Calculated surface energy and mean nearest-neighbour distance of 15 films that contain tungsten. Method MACE-MPA-0, program MACE.

```
crystal        crystal structure    film  surface energy (J/m²)  mean nearest-neighbour distance (Å)
TiWO5(100)                Pmn2_1   7.6 Å                   0.49                                 1.82
CuWO4(001)                  P2/c   5.0 Å                   0.55                                 1.82
W3SiGe5(010)                Fmm2  21.2 Å                   1.21                                 2.64
TaVWSi6(110)                I4mm   6.8 Å                   1.75                                 2.53
WMoGe2(10-10)              P-3m1   8.2 Å                   1.77                                 2.55
WSiGe(110)                  Cmcm  12.1 Å                   1.93                                 2.57
WMoSi4(100)                 Cmmm   4.6 Å                   1.95                                 2.55
AlCoCuW(110)                P4mm   3.9 Å                   2.01                                 2.42
VWCN(11-20)                  R3m   7.5 Å                   2.02                                 1.99
TaWSi4(010)                 Cmmm   8.0 Å                   2.05                                 2.58
Rh3W(0001)              P6_3/mmc  10.8 Å                   2.25                                 2.66
WMoN(110)                   Imma   5.9 Å                   2.36                                 2.03
CoNiW2(110)                 Pmmm   8.6 Å                   2.50                                 2.58
CoW(11-20)               WC type   8.1 Å                   2.60                                 2.45
NiPtW(100)                  Imm2   4.1 Å                   2.67                                 2.53
```

Here, knowing surface energy says little about mean nearest-neighbour distance.